For 6 crystals of space group C2/m, the longitudinal speed of sound, Young's modulus and volume per atom were calculated in the unnamed code with PBEsol, and the table collects the results.

| crystal | longitudinal speed of sound (km/s) | Young's modulus (GPa) | volume per atom (Å³) |
|---|---|---|---|
| MnH4Cl2O2 | 3.513 | 17.3 | 12.8 |
| LaMg2TaO6 | 5.753 | 115.7 | 13.4 |
| Na3Y2ScO6 | 6.497 | 148.8 | 13.0 |
| Al5Ni | 6.759 | 119.1 | 14.6 |
| Si3Ge | 7.261 | 144.6 | 20.6 |
| Mg4NiO5 | 8.745 | 285.6 | 9.2 |

Across the table, the volume per atom gave no clear indication of the Young's modulus. With almost equal volume per atom (12.8 Å³ for MnH4Cl2O2, 13.0 Å³ for Na3Y2ScO6), the two differed clearly in Young's modulus, at 17.3 GPa and 148.8 GPa.